# Crystals that contain barium compared by Young's modulus, density and Poisson's ratio

Calculated values only: Young's modulus, density and Poisson's ratio of 10 crystals that contain barium, obtained with UPET at the PET-MAD-S 1.6 level. Unlike the other columns, the mean atomic mass needs no calculation, only the formula.

<table>
<tr><th>crystal</th><th>Young's modulus (GPa)</th><th>mean atomic mass (u)</th><th>density (g/cm³)</th><th>Poisson's ratio</th></tr>
<tr><td>BaSrBi (Imm2)</td><td>42.5</td><td>145</td><td>5.7</td><td>0.210</td></tr>
<tr><td>BaScGeH (P-6m2)</td><td>77.4</td><td>64</td><td>4.6</td><td>0.234</td></tr>
<tr><td>Ba2Cu2AsP (P-6m2)</td><td>89.5</td><td>85</td><td>5.8</td><td>0.239</td></tr>
<tr><td>Ba4LiAuPt2As4 (Imm2)</td><td>76.5</td><td>120</td><td>7.5</td><td>0.272</td></tr>
<tr><td>BaSeO3 (P2_1/m)</td><td>67.0</td><td>53</td><td>5.0</td><td>0.276</td></tr>
<tr><td>Ba2Cd2BiAsF2 (P2_1/m)</td><td>54.2</td><td>103</td><td>6.8</td><td>0.279</td></tr>
<tr><td>BaMgI2F2 (Cm)</td><td>29.1</td><td>76</td><td>4.6</td><td>0.329</td></tr>
<tr><td>BaSr2Pt3Sb3 (R32)</td><td>56.3</td><td>140</td><td>8.3</td><td>0.354</td></tr>
<tr><td>Ba2Cu2CS (P-6m2)</td><td>36.6</td><td>74</td><td>6.0</td><td>0.395</td></tr>
<tr><td>BaCdW2O8 (I-4)</td><td>25.0</td><td>62</td><td>7.1</td><td>0.449</td></tr>
</table>

Of all entries, BaCdW2O8 has the highest Poisson's ratio (0.449) and BaSrBi the lowest (0.210). The Young's modulus mostly runs against the Poisson's ratio here, with some exceptions. Not every pair fits. Ba4LiAuPt2As4 has 0.272 for the Poisson's ratio and BaSrBi has 0.210, but the Young's modulus of Ba4LiAuPt2As4 (76.5 GPa) is higher than that of BaSrBi (42.5 GPa).